# Results for crystals that contain magnesium: effective hole mass, effective electron mass and formation energy

The table lists the effective hole mass, effective electron mass and formation energy of 14 crystals that contain magnesium, calculated with r2SCAN in VASP.

| crystal | structure | hole mass (mₑ) | electron mass (mₑ) | formation energy (eV/atom) |
|---|---|---|---|---|
| MgZrAl2O6 | R32 | 0.89 | 0.751 | -3.304 |
| MgGeAsP | P-4 | 0.25 | 0.656 | -0.378 |
| Mg3ZnSi2Sn2O12 | P1 | 2.51 | 0.390 | -2.482 |
| Mg5ZnO6 | Cmmm | 0.84 | 0.350 | -2.796 |
| MgPbSe2 | I4/mcm | 0.29 | 0.232 | -0.919 |
| Mg7Zn2CdSe4S6 | P1 | 0.82 | 0.231 | -1.350 |
| Mg6Se5S | Cm | 0.72 | 0.226 | -1.497 |
| Mg4ZnHgAs4 | P3m1 | 0.26 | 0.211 | -0.513 |
| Mg5Hg2Te6Se | Imm2 | 0.49 | 0.172 | -0.852 |
| Mg4Hg2SeS5 | P3m1 | 0.33 | 0.165 | -1.160 |
| Mg2ZnCd2Te5 | R3m | 0.32 | 0.138 | -0.748 |
| Mg2SiSnAs4 | I-4 | 0.30 | 0.137 | -0.420 |
| Mg2Cd3Hg3Te8 | P222 | 0.19 | 0.082 | -0.540 |
| Mg2CdHg3Te6 | C2 | 0.18 | 0.074 | -0.535 |

Mg3ZnSi2Sn2O12 had the largest effective hole mass in the table (2.51 mₑ), and Mg2CdHg3Te6 had the smallest effective hole mass (0.18 mₑ). As a tendency, the effective hole mass was smaller for crystals with a higher formation energy. Mg2SiSnAs4 and Mg2Cd3Hg3Te8 did not follow this tendency. Mg2SiSnAs4 had the higher formation energy of the two (-0.420 eV/atom against -0.540 eV/atom), but its effective hole mass of 0.30 mₑ was larger than the 0.19 mₑ of Mg2Cd3Hg3Te8. The mean effective hole mass was 1.41 mₑ for the 3 crystals that contain oxygen, and 0.38 mₑ for the rest.

Calculations of this kind did not show whether all of these crystals can be made, and some exist only on paper.